Ionisation energy and minimum direct gap of films that contain silicon

The table lists ionisation energy and minimum direct gap for 10 films that contain silicon. We compute every value with LDA, running Quantum ESPRESSO. We take the crystal structures as relaxed beforehand with r2SCAN, and compute everything here on top of them.

```
crystal         crystal structure              film  ionisation energy (eV)  minimum direct gap (eV)
SiGe(0001)                  P-6m2   6.4 Å, H-capped                     4.7                      1.1
Si3Sn(11-20)                 P3m1   8.0 Å, H-capped                     4.9                      1.9
AlSiP3(001)                  Pnma            12.1 Å                     5.3                      0.6
SnSiO4(010)              P2_12_12             4.9 Å                     8.4                      2.9
LiInSi2O6(001)               C2/c            10.1 Å                     6.3                      1.6
SiC(10-10)                 P6_3mc  10.7 Å, H-capped                     5.1                      2.5
SiSn(11-20)              wurtzite   8.5 Å, H-capped                     4.9                      1.6
SiO2(100)                  C222_1            13.0 Å                     7.2                      2.0
Si6GeC(11-20)                 R3m             3.7 Å                     5.2                      0.8
SiGeO4(001)               P-42_1m            16.8 Å                     6.6                      1.0
```

If we plot ionisation energy against minimum direct gap for these crystals, we get no clear pattern. If we scan the minimum direct gap column, SnSiO4(010) comes out on top and AlSiP3(001) ends up at the bottom. Averaging the minimum direct gap over the 3 crystals that contain germanium gives 1.0 eV. Over the remaining crystals it gives 1.9 eV.